Calculations with PBEsol in VASP yield the formation energy, density, volume per atom and maximum atomic spin moment of 9 crystals that contain bismuth, which the table collects. Not all of the crystals considered here are known to be obtainable, since calculations of this kind cannot decide the question, and some exist only on paper.

```
crystal             formation energy (eV/atom)  density (g/cm³)  volume per atom (Å³)  max. spin moment of an atom (μB)
Sc2FeBiO6 (Cm)                         -2.2825             4.40                17.017                               3.8
Mn4AlPd2Bi (Cm)                         0.0606             9.17                15.131                               3.4
CrBiO3 (P4mm)                          -1.5821             8.70                11.796                               2.7
Zr2FeBiTe2 (P-4m2)                     -0.4663             8.77                22.168                               2.4
FePb2BiO6 (Fm-3m)                      -1.1013             9.56                13.466                               2.3
CrNiBi2O6 (P4mm)                       -1.3218             8.65                11.986                               2.2
TiCuBi (P6_3/mmc)                       0.0561             9.95                17.815                               0.6
La2TiBiO6 (R3)                         -2.8104             6.69                15.655                               0.3
LaTi2BiO6 (Pmm2)                       -2.7588             6.52                13.734                               0.1
```

With 9.95 g/cm³, TiCuBi has the highest density of all, while the density of Sc2FeBiO6, 4.40 g/cm³, is the lowest in the table. As a tendency, the formation energy is higher in those crystals whose density is higher. La2TiBiO6 and Sc2FeBiO6 depart from this pattern. The density is higher for La2TiBiO6 (6.69 g/cm³) than for Sc2FeBiO6 (4.40 g/cm³), yet the formation energy of La2TiBiO6, at -2.8104 eV/atom, is lower than the -2.2825 eV/atom found for Sc2FeBiO6.